# Maximum atomic spin moment, degree of spin polarisation near the Fermi level and volume per atom across crystals that contain chromium

The table below lists maximum atomic spin moment, degree of spin polarisation near the Fermi level and volume per atom for 7 crystals that contain chromium. All values were calculated with PBEsol in VASP.

| crystal | max. spin moment of an atom (μB) | degree of spin polarisation (%) | volume per atom (Å³) |
|---|---|---|---|
| TiCr2MoN4 (Pmm2) | 0.1 | 5 | 8.723 |
| CrW3CN3 (Pm) | 1.0 | 14 | 9.702 |
| CrFe2Si (Heusler) | 1.4 | 98 | 10.547 |
| CrFeSiGe (P2_1) | 0.7 | 13 | 11.934 |
| CaY2CrO6 (R-3) | 1.9 | 100 | 12.445 |
| Cr2GaAs (P2_1) | 1.2 | 22 | 13.059 |
| CrHg6 (Fm-3m) | 3.7 | 18 | 22.621 |

Crystals with a larger maximum atomic spin moment mostly have a larger volume per atom as well. It is a tendency, not a strict rule. Compare CrW3CN3 with CrFeSiGe. CrW3CN3 has the larger maximum atomic spin moment of the two, 1.0 μB against 0.7 μB. Its volume per atom is still smaller, 9.702 Å³ against 11.934 Å³. The volume per atom ranges from 8.723 Å³ for TiCr2MoN4 to 22.621 Å³ for CrHg6.